Mean nearest-neighbour distance and ionisation energy of films that contain nitrogen, calculated values

I computed the mean nearest-neighbour distance and ionisation energy for 6 films that contain nitrogen with LDA, using VASP 6.6.1, and collect the results in the following table.

| crystal | crystal structure | film | mean nearest-neighbour distance (Å) | ionisation energy (eV) |
|---|---|---|---|---|
| GaAlN2(11-20) | P3m1 | 7.8 Å | 1.850 | 5.921 |
| AlGaPN(11-20) | P3m1 | 5.2 Å | 2.013 | 5.536 |
| MgGeN2(100) | Pna2_1 | 10.9 Å | 1.853 | 5.097 |
| GaInAsN(11-20) | R3m | 5.4 Å | 2.129 | 4.877 |
| ScInN2(100) | C2/m | 20.4 Å | 2.220 | 4.429 |
| LuYN2(110) | P4/mmm | 9.5 Å | 2.283 | 3.457 |

The mean nearest-neighbour distance and the ionisation energy tend to move in opposite directions: where the mean nearest-neighbour distance is larger, the ionisation energy is mostly lower. The tendency does not hold for AlGaPN(11-20) and MgGeN2(100): although the mean nearest-neighbour distance of AlGaPN(11-20) (2.013 Å) is larger than that of MgGeN2(100) (1.853 Å), the ionisation energy of AlGaPN(11-20) (5.536 eV) is higher than that of MgGeN2(100) (5.097 eV).